# Calculated volume per atom, cohesive energy and density of crystals of two elements

For 13 crystals of two elements I computed the volume per atom, cohesive energy and density with AFQMC in the unnamed plane-wave code. The table gives the results.

| crystal | structure | volume per atom (Å³) | cohesive energy (eV/atom) | density (g/cm³) |
|---|---|---|---|---|
| Li2O | antifluorite | 8.042 | 4.0 | 2.06 |
| BP | zinc blende | 11.634 | 5.3 | 2.98 |
| CaF2 | fluorite | 13.462 | 5.4 | 3.21 |
| AlN | zinc blende | 10.537 | 5.8 | 3.23 |
| SrF2 | fluorite | 16.159 | 5.4 | 4.30 |
| CdS | zinc blende | 24.943 | 2.9 | 4.81 |
| ZnSe | zinc blende | 22.677 | 2.9 | 5.29 |
| GaSb | zinc blende | 28.109 | 3.1 | 5.66 |
| CdSe | zinc blende | 28.090 | 2.6 | 5.66 |
| CdS | rock salt | 19.878 | 2.8 | 6.03 |
| CdF2 | fluorite | 12.946 | 3.4 | 6.43 |
| SnC | zinc blende | 15.892 | 4.8 | 6.83 |
| PbF2 | fluorite | 17.064 | 4.2 | 7.95 |

Of all entries, AlN shows the highest cohesive energy, at 5.8 eV/atom, while the lowest cohesive energy belongs to CdSe, at 2.6 eV/atom. Crystals with a larger volume per atom mostly have a lower cohesive energy. One exception is SrF2: its volume per atom is larger than that of Li2O (16.159 Å³ against 8.042 Å³), yet its cohesive energy is higher (5.4 eV/atom against 4.0 eV/atom). Averaged over the 4 crystals that contain cadmium, the cohesive energy is 2.9 eV/atom, against 4.5 eV/atom for the rest.